This table holds calculated values of the outward shift of the neighbours, maximum shift of a host atom and defect formation energy for 9 aluminium vacancies in crystals that contain nitrogen. The calculations were done in MACE at the MACE-MPA-0+D3(BJ) level.

```
crystal,crystal structure,defect,mean outward shift of neighbours (Å),max. shift of a host atom (Å),defect formation energy (eV)
AlBN2,R3m,"Al vacancy, cell of 63 atoms",0.00,0.1,4.87
ScAl6GaN8,C2/m,"Al vacancy (site 2 of 3), cell of 47 atoms",0.14,0.2,5.88
AlN,wurtzite,"Al vacancy, −0.5% biaxial strain in the (0001) plane, cell of 35 atoms",0.17,0.2,5.72
Al3Ga2InN6,Pm,"Al vacancy (site 2 of 3), cell of 23 atoms",0.17,0.2,9.26
Al3GaIn2N6,Cm,"Al vacancy (site 1 of 3), cell of 35 atoms",0.20,0.3,8.99
InAlN2,Pmc2_1,"Al vacancy, cell of 31 atoms",0.25,0.3,8.70
AlB2PN2,Cm,"Al vacancy, cell of 35 atoms",0.03,0.4,3.78
Al4GaIn7N12,P3m1,"Al vacancy (site 1 of 2), cell of 23 atoms",0.30,0.5,8.47
Al2Ga3InN6,Cm,"Al vacancy (site 1 of 2), cell of 35 atoms",0.34,0.7,8.19
```

There is a general tendency for the outward shift of the neighbours to be larger in crystals whose maximum shift of a host atom is larger. An exception appears with the Al vacancy in AlB2PN2 and the Al vacancy in AlN. The outward shift of the neighbours of the Al vacancy in AlB2PN2 is smaller (0.03 Å, against 0.17 Å for the Al vacancy in AlN), even though the Al vacancy in AlB2PN2 has the larger maximum shift of a host atom (0.4 Å, against 0.2 Å). For the 5 crystals that contain indium, the mean maximum shift of a host atom comes to 0.4 Å. The remaining crystals average 0.2 Å.